Density and mean nearest-neighbour distance for a set of crystals of three elements

For this exercise we took 12 crystals of three elements and calculated their density and mean nearest-neighbour distance with PBE+D3(BJ), using VASP. The results are in the table. The mean atomic mass depended only on the formula, so it was not part of the calculated results.

```
crystal          mean atomic mass (u)  density (g/cm³)  mean nearest-neighbour distance (Å)
CoSnH3 (Cmcm)                      36              6.0                               1.4819
Cu2AsCl (P-6m2)                    59              5.0                               2.3109
TiVS4 (P2/m)                       38              3.7                               2.3575
TiMo3S8 (Imm2)                     49              4.7                               2.3961
CuIBr (P-4m2)                      90              5.3                               2.4584
AlAuBr4 (Cmmm)                     91              5.5                               2.5507
Hf2TiSe6 (C2/m)                    98              7.0                               2.6055
In8Se5S3 (P3m1)                    88              5.2                               2.6141
HfTeS (P2_1/m)                    113              7.1                               2.6393
ZrTaSe4 (P-3m1)                    98              7.1                               2.6469
Zr4Se5S3 (P3m1)                    71              5.1                               2.6485
Ga3InSb4 (R3m)                    101              5.5                               2.6743
```

The mean atomic mass and the mean nearest-neighbour distance tended to move together. Crystals whose mean atomic mass was higher mostly had a mean nearest-neighbour distance that was larger. Not all crystals followed this. Compared with Zr4Se5S3, Hf2TiSe6 had a higher mean atomic mass, 98 u against 71 u, and still a smaller mean nearest-neighbour distance, 2.6055 Å against 2.6485 Å. Looking down the mean nearest-neighbour distance column, we found the largest value for Ga3InSb4 (2.6743 Å) and the smallest for CoSnH3 (1.4819 Å).